Here we collect the transverse speed of sound, Young's modulus and lattice parameter a of 13 crystals of space group Im-3. Every value was calculated with PET-OMat-S, using UPET.

```
crystal    transverse speed of sound (km/s)  Young's modulus (GPa)  a (Å)
IrBi3                                 1.801                   96.0   9.82
CaCu4Sb12                             1.476                   40.6   9.54
IrSb3                                 2.470                  137.9   9.40
CaRu4Sb12                             2.256                  101.2   9.39
NaNi4Sb12                             2.036                   78.3   9.29
NaCo4Sb12                             2.572                  122.0   9.17
IrAs3                                 2.928                  184.5   8.60
IrP3                                  3.889                  269.2   8.07
TiGa12                                1.326                   31.0   7.77
LuFe4P12                              4.617                  278.1   7.77
NbGa12                                1.575                   45.3   7.76
Ga12W                                 1.821                   63.1   7.72
Ga12Mo                                1.161                   20.6   7.71
```

- On the whole, crystals with a higher transverse speed of sound also have a higher Young's modulus, though not every pair follows this.
- Not every crystal fits, though. NaNi4Sb12 has a higher transverse speed of sound than IrBi3 (2.036 km/s against 1.801 km/s), yet a lower Young's modulus (78.3 GPa against 96.0 GPa).
- Looking down the Young's modulus column, the largest value belongs to LuFe4P12 (278.1 GPa) and the smallest to Ga12Mo (20.6 GPa).